For 12 crystals that contain gallium, the minimum direct gaps were calculated with PBE+rVV10L, using VASP, and are collected in the table that follows. All structures entered the calculations in the form obtained from an earlier relaxation with PBEsol. Unlike the other columns, the mean atomic mass is not calculated but obtained from the formula of each crystal.

| crystal | structure | mean atomic mass (u) | minimum direct gap (eV) |
|---|---|---|---|
| GaCuSe2 | I-42d | 73 | 0.184 |
| Al2GaInS5O | P1 | 41 | 1.560 |
| Zn2GaCuS4 | I-42m | 49 | 1.345 |
| Sc4GaN5 | R-3m | 32 | 1.309 |
| Ti2GaTlS6 | Pmm2 | 56 | 0.446 |
| Ga2InP3 | C222 | 58 | 1.173 |
| AlGaInAs3 | Imm2 | 73 | 0.482 |
| Sr3NbGaO7 | I4mm | 45 | 1.006 |
| AlGa2SbAs2 | Imm2 | 73 | 0.420 |
| ScGa2InO6 | P-3m1 | 40 | 2.353 |
| GaAl3As4 | P3m1 | 56 | 1.108 |
| Ga2InN3 | C222 | 49 | 0.709 |

Among these crystals, ScGa2InO6 has the largest minimum direct gap and GaCuSe2 the smallest. A larger minimum direct gap is generally accompanied by a lower mean atomic mass in this table. One exception is Ga2InP3. Its minimum direct gap of 1.173 eV exceeds the 0.709 eV of Ga2InN3, while its mean atomic mass, at 58 u, is higher than that of Ga2InN3, at 49 u. The tendency also fails for Al2GaInS5O compared with Sc4GaN5. The minimum direct gap of Al2GaInS5O is larger, 1.560 eV as opposed to 1.309 eV, yet Al2GaInS5O has the higher mean atomic mass, 41 u as against 32 u. Averaged over the 3 crystals that contain oxygen, the minimum direct gap is 1.640 eV. For the remaining crystals the mean is 0.797 eV.